### The mean nearest-neighbour distance, band gap, surface energy and electron affinity of films that contain carbon

Each row of the table is one of 9 films that contain carbon. The mean nearest-neighbour distance, band gap, surface energy and electron affinity are given for each. The calculations used r2SCAN and were run in the unnamed plane-wave code.

| crystal | crystal structure | film | mean nearest-neighbour distance (Å) | band gap (eV) | surface energy (J/m²) | electron affinity (eV) |
|---|---|---|---|---|---|---|
| Si2CN4(010) | P2_1/m | 4.1 Å | 1.511 | 1.145 | 2.208 | 4.577 |
| SnGeSiC(11-20) | R3m | 7.5 Å | 2.044 | 0.337 | 1.253 | 4.382 |
| Si3GeSnC3(11-20) | P3m1 | 6.7 Å | 1.927 | 0.615 | 0.989 | 4.130 |
| ScGa3C3(11-20) | P-6m2 | 6.9 Å | 1.984 | 0.501 | 0.154 | 3.317 |
| Al4C3(11-20) | R-3m | 6.6 Å | 1.947 | 1.738 | 1.982 | 3.136 |
| VTl2CS(11-20) | P-6m2 | 3.5 Å | 2.290 | 0.689 | 0.630 | 3.016 |
| ZnCN2(110) | I-42d | 9.3 Å | 1.394 | 3.601 | 0.410 | 2.740 |
| KSrCO3F(11-20) | P-6m2 | 10.5 Å | 1.822 | 4.298 | 0.510 | 1.409 |
| KCaCO3F(11-20) | P-6m2 | 7.7 Å | 1.766 | 4.568 | 0.548 | 1.401 |

Now compare electron affinity and band gap. Crystals with a larger electron affinity mostly have a smaller band gap. This is a tendency, not a strict rule. Here is a case that breaks the rule. Si2CN4(010) has an electron affinity of 4.577 eV, ScGa3C3(11-20) one of 3.317 eV. So the electron affinity is larger for Si2CN4(010). Its band gap is 1.145 eV, though, and that is larger than 0.501 eV for ScGa3C3(11-20). Compare two groups. Group one: the 3 crystals that contain silicon, with a mean electron affinity of 4.363 eV. Group two: the rest, with 2.503 eV. For Si2CN4(010) the electron affinity is 4.577 eV. No crystal in the table goes above that. For KCaCO3F(11-20) it is 1.401 eV, and none goes below.